### The ionisation energy, minimum direct gap and electron affinity of films with (11-20) faces compared

For this exercise we take 14 films with (11-20) faces and tabulate their ionisation energy, minimum direct gap and electron affinity, values that were calculated with PBE using VASP. The calculations were done on structures relaxed beforehand with a separate method, PBEsol.

```
crystal          crystal structure             film  ionisation energy (eV)  minimum direct gap (eV)  electron affinity (eV)
InN(11-20)                wurtzite           10.6 Å                     5.3                    0.444                     4.9
HgSe(11-20)               wurtzite            8.7 Å                     5.4                    0.767                     4.6
VGe2Sb(11-20)                  R3m            3.6 Å                     4.7                    0.410                     4.4
Ga5As4P(11-20)                 R3m            7.9 Å                     5.0                    1.421                     4.0
MgZn2O3(11-20)                P3m1            9.7 Å                     5.6                    1.678                     4.0
CdPbTe2(11-20)                R-3m            4.4 Å                     4.8                    1.403                     3.8
GaInSb2(11-20)                 R3m            4.5 Å                     4.8                    1.306                     3.8
Ge3Sn(11-20)                   R3m  8.3 Å, H-capped                     4.5                    0.943                     3.7
CdSe(11-20)               wurtzite            4.3 Å                     5.8                    2.177                     3.7
Ge2Sn(11-20)                  P3m1  6.3 Å, H-capped                     4.6                    1.320                     3.6
Al2CS(11-20)                  P3m1            3.4 Å                     5.3                    2.182                     3.4
Cd2PI(11-20)                   R3m            4.3 Å                     5.7                    2.488                     3.4
Si3Ge2Sn(11-20)               P3m1  4.0 Å, H-capped                     5.0                    2.074                     2.9
Sc2O3(11-20)                   R3m           10.2 Å                     5.2                    3.734                     1.5
```

The minimum direct gap is largest for Sc2O3(11-20), at 3.734 eV, and smallest for VGe2Sb(11-20), at 0.410 eV. There is a general tendency for the electron affinity to be smaller in crystals whose minimum direct gap is larger, even if not every pair follows it. A case that runs against it is Ga5As4P(11-20), whose minimum direct gap of 1.421 eV exceeds the 0.943 eV of Ge3Sn(11-20), while its electron affinity of 4.0 eV is larger than the value for Ge3Sn(11-20), 3.7 eV.